Calculations with LDA in CP2K 2026.2 provided the change in volume per atom, distance to the site's neighbours and substitution energy for the 6 point defects in crystals that contain silver in the following table.

```
crystal	crystal structure	defect	change in volume (%)	mean distance to neighbours (Å)	substitution energy (eV)
CuAgHgGeTe4	I-4	Sb-doped, cell of 32 atoms	1.84	2.85	0.63
AlAgTe2	I-42d	Cd-doped, cell of 32 atoms	0.94	2.77	0.98
Ag2BrCl	R-3m	Pb-doped, cell of 28 atoms	3.08	2.93	0.07
AlAgSeS	R3m	Sb-doped, +3% biaxial strain in the (0001) plane, cell of 28 atoms	1.30	2.68	1.01
In3AgP2Se2	P-4m2	Si-doped, cell of 32 atoms	0.18	2.52	1.32
GaAgTe2	I-42d	In-doped, cell of 32 atoms	1.27	2.77	0.05
```

On the whole, the change in volume per atom follows the distance to the site's neighbours, with a larger distance to the site's neighbours usually accompanied by a larger change in volume per atom. One case against the tendency: Cd-doped AlAgTe2, with a larger distance to the site's neighbours than Sb-doped AlAgSeS (2.77 Å against 2.68 Å), has a change in volume per atom of 0.94 %, which is smaller than the 1.30 % of Sb-doped AlAgSeS.